Below are 7 crystals that contain beryllium. Their density and mean nearest-neighbour distance come from revTPSS calculations run in VASP 6.6.1. The mean atomic mass needs no calculation of the crystal. It is fixed by the chemical formula.

\begin{tabular}{lrrrr}
\hline
crystal & structure & mean atomic mass (u) & density (g/cm³) & mean nearest-neighbour distance (Å) \\
\hline
BeSe & P4\_2/mnm & 44 & 4.04 & 2.218 \\
BeSe & zinc blende & 44 & 4.24 & 2.237 \\
BeSiAs2 & R3m & 47 & 4.09 & 2.273 \\
BeGeAs2 & R3m & 58 & 4.82 & 2.308 \\
BeSnAs2 & R3m & 69 & 5.16 & 2.391 \\
BeBi3PS4 & P-43m & 88 & 6.00 & 2.418 \\
BePbAs2 & R3m & 92 & 6.46 & 2.418 \\
\hline
\end{tabular}

For BeSiAs2 2.273 Å, BeGeAs2 2.308 Å, BeSnAs2 2.391 Å, BePbAs2 2.418 Å, where one element moves down its group, the mean nearest-neighbour distance goes up at each step. On the whole, the mean atomic mass rises with the mean nearest-neighbour distance: where the mean nearest-neighbour distance is larger, the mean atomic mass tends to be higher too.